### Calculated band gap, density and formation energy for crystals of space group R3m

The following data cover 10 crystals of space group R3m. For each, the table gives the band gap, density and formation energy, calculated with PBE+D3 in SIESTA.

| crystal | band gap (eV) | density (g/cm³) | formation energy (eV/atom) |
|---|---|---|---|
| SnPbSb2 | 0.0 | 5.683 | 0.12 |
| Hg6PbTe7 | 0.0 | 7.269 | -0.15 |
| In2AsP | 0.0 | 5.003 | -0.25 |
| InSe | 0.2 | 5.249 | -0.58 |
| GaInS2 | 0.9 | 4.237 | -0.69 |
| CsClO3 | 4.8 | 3.748 | -0.98 |
| MgSiN2 | 1.5 | 3.031 | -1.06 |
| BaCaI2F2 | 3.7 | 4.498 | -3.10 |
| BaCaBr2F2 | 5.0 | 4.060 | -3.29 |
| BaCaCl2F2 | 6.0 | 3.372 | -3.44 |

As a rule, crystals with a higher formation energy have a smaller band gap, though the tendency is not strict. CsClO3 and MgSiN2 show an exception. The formation energy is higher for CsClO3 (-0.98 eV/atom, against -1.06 eV/atom for MgSiN2), yet the band gap of CsClO3 is larger: 4.8 eV against 1.5 eV.

Consider BaCaCl2F2 6.0 eV, BaCaBr2F2 5.0 eV, BaCaI2F2 3.7 eV. Here one element moves down its group while the rest stay the same, and the band gap decreases each time. For the 3 crystals that contain calcium, the mean band gap comes to 4.9 eV. The remaining crystals give a mean of 1.1 eV. As a rule, PBE+D3 gives band gaps that are smaller than the measured values.